**Crystals of the CsCl type: calculated maximum zone-centre phonon frequency without LO shift, lattice parameter a, formation energy and density**

Here you find 18 crystals of the CsCl type with their maximum zone-centre phonon frequency without LO shift, lattice parameter a, formation energy and density, each calculated with PBE in CP2K.

```
crystal  max. phonon at Γ, no LO shift (cm⁻¹)   a (Å)  formation energy (eV/atom)  density (g/cm³)
AgW                                    155.42  3.2146                      1.2148            14.58
FePt                                   167.61  3.0642                     -0.1128            14.48
IrSi                                   180.28  2.9972                     -0.1940            13.59
ZrOs                                   178.14  3.2880                     -0.5051            13.15
ZrHf                                   153.93  3.5619                      0.1363             9.91
ZrRu                                   180.67  3.2802                     -0.6489             9.05
GaCo                                   230.03  2.8899                     -0.2389             8.85
InPb                                    71.36  3.9327                      0.0107             8.79
FeNi                                   216.01  2.8593                      0.0479             8.14
YRh                                    135.88  3.4351                     -0.8561             7.86
LiPb                                   242.28  3.6102                     -0.2683             7.56
LiPd                                   364.89  2.9970                     -0.3656             6.99
TiFe                                   243.75  2.9578                     -0.3696             6.66
TiNi                                   204.16  3.0085                     -0.3599             6.50
ScAg                                   158.31  3.4405                     -0.2880             6.23
AlNi                                   293.13  2.8914                     -0.6474             5.89
AlFe                                   349.95  2.8718                     -0.2609             5.81
MnAl                                   334.65  2.9398                     -0.0990             5.35
```

As the maximum zone-centre phonon frequency without LO shift rises, the lattice parameter a tends to fall. LiPb does not fit this tendency: its maximum zone-centre phonon frequency without LO shift is higher than that of FePt (242.28 cm⁻¹ against 167.61 cm⁻¹), yet its lattice parameter a is larger, 3.6102 Å against 3.0642 Å. The lattice parameter a ranges from 2.8593 Å for FeNi up to 3.9327 Å for InPb.